### Table of density and mean nearest-neighbour distance for crystals of space group P-6m2

For 11 crystals of space group P-6m2, the density and mean nearest-neighbour distance were calculated with PET-OMat-S using UPET 0.3.1. The results are given in the table. The mean atomic mass in the table is determined by the composition alone and is not an output of the calculations.

```
crystal      density (g/cm³)  mean nearest-neighbour distance (Å)  mean atomic mass (u)
LaAgAu                  9.94                                2.960                 147.9
Mn2CoNiGe2              8.31                                2.421                  62.1
HfNi6Si3Ge3             8.23                                2.426                  64.1
SrPtSb                  8.13                                2.920                 134.8
InCu2Ag                 7.90                                2.562                  87.4
CdCu2Sn                 7.84                                2.609                  89.6
Zn3TlAs2P               6.17                                2.535                  83.0
Cd2BiCl                 5.70                                2.964                 117.3
Y2GaInSe6               4.92                                2.701                  83.6
Sc2V                    3.94                                2.841                  47.0
Y2MgSnS6                3.45                                2.535                  51.3
```

A larger mean nearest-neighbour distance is mostly accompanied by a higher mean atomic mass in this table. One deviation concerns Sc2V and Zn3TlAs2P: with 2.841 Å against 2.535 Å, Sc2V has the larger mean nearest-neighbour distance, yet its mean atomic mass, 47.0 u, is lower than the 83.0 u of Zn3TlAs2P. With 2.964 Å, the mean nearest-neighbour distance of Cd2BiCl is the largest in the set. With 2.421 Å, that of Mn2CoNiGe2 is the smallest.